## Calculated Fermi velocity, minimum optical phonon frequency and lattice parameter a of crystals with the Heusler structure that contain platinum

The table lists the calculated Fermi velocity, minimum optical phonon frequency and lattice parameter a of 7 crystals with the Heusler structure that contain platinum, obtained with PBEsol in VASP 6.6.1.

| crystal | mean Fermi velocity (×10⁵ m/s) | min. optical phonon at Γ (cm⁻¹) | a (Å) |
|---|---|---|---|
| CaCdPt2 | 6.57 | 71 | 6.640 |
| BePt2Si | 7.37 | 90 | 5.881 |
| ScInPt2 | 7.49 | 66 | 6.508 |
| LiZrPt2 | 7.51 | 94 | 6.343 |
| LiAl2Pt | 10.01 | 197 | 6.037 |
| LiGa2Pt | 10.74 | 136 | 6.088 |
| LiIn2Pt | 10.82 | 113 | 6.511 |

Of the crystals listed, LiAl2Pt has the highest minimum optical phonon frequency (197 cm⁻¹) and ScInPt2 the lowest minimum optical phonon frequency (66 cm⁻¹). Minimum optical phonon frequency and Fermi velocity tend to rise together, a higher minimum optical phonon frequency mostly going with a higher Fermi velocity. LiAl2Pt departs from this: its minimum optical phonon frequency is higher than that of LiIn2Pt (197 cm⁻¹ against 113 cm⁻¹), yet its Fermi velocity is lower (10.01 ×10⁵ m/s against 10.82 ×10⁵ m/s). Averaged over the 4 crystals that contain lithium, the minimum optical phonon frequency is 135 cm⁻¹, compared with 76 cm⁻¹ for the rest.